The values of defect formation energy and density of states near the Fermi level in the table come from PBEsol calculations in Quantum ESPRESSO on 16 point defects in crystals that contain platinum.

\begin{tabular}{lrrrr}
\hline
crystal & crystal structure & defect & defect formation energy (eV) & DOS within 0.4 eV of the Fermi level (states/eV per atom) \\
\hline
AlPtMo6 & Pm-3 & Pt vacancy, cell of 31 atoms & 4.43 & 0.746 \\
Ti2NiPtSi2 & Pmn2\_1 & Pt vacancy, cell of 23 atoms & 3.02 & 0.586 \\
Tl2Pt10AsP & Pmmm & Pt interstitial, cell of 29 atoms & 2.59 & 0.362 \\
La2ZnPtGe2 & P-6m2 & Ge vacancy (next to 3 Pt), cell of 23 atoms & 2.58 & 0.685 \\
Pd5PtSi3 & Amm2 & Si-on-Pd antisite (site 2 of 3), cell of 27 atoms & 2.50 & 0.240 \\
CoPtO2 & R-3m & Co vacancy, cell of 27 atoms & 2.50 & 0.473 \\
ScInPt & P-62m & In vacancy, cell of 26 atoms & 2.35 & 0.601 \\
CoPt & P4/mmm & Pt vacancy, cell of 31 atoms & 2.22 & 1.194 \\
AlPt3 & P4/mbm & Pt vacancy (site 2 of 3), cell of 31 atoms & 1.99 & 0.562 \\
Al2CuPt & P4/mmm & Cu-on-Pt antisite, cell of 32 atoms & 1.63 & 0.252 \\
AuPt & R-3m & Pt vacancy, cell of 31 atoms & 1.49 & 0.669 \\
Nb2PtRu & P4/mmm & Nb-on-Pt antisite, cell of 32 atoms & 1.33 & 0.775 \\
CaZrPt6B & P4mm & B vacancy, cell of 35 atoms & 1.24 & 0.305 \\
Pt2SiGe & P4mm & Pt-on-Ge antisite, cell of 32 atoms & 0.76 & 0.219 \\
PtMo & WC type & Mo-on-Pt antisite, −1\% biaxial strain in the (0001) plane, cell of 36 atoms & 0.61 & 0.799 \\
Fe6NiPt & P4/mmm & Ni-on-Pt antisite, cell of 32 atoms & 0.43 & 0.954 \\
\hline
\end{tabular}

The Pt vacancy in AlPtMo6 shows the highest defect formation energy in the table (4.43 eV), while the Ni-on-Pt antisite in Fe6NiPt shows the lowest (0.43 eV). Sorting by the density of states near the Fermi level leaves the defect formation energy without any clear pattern. The energies given are for neutral defects and for exchange of atoms with the pure elements.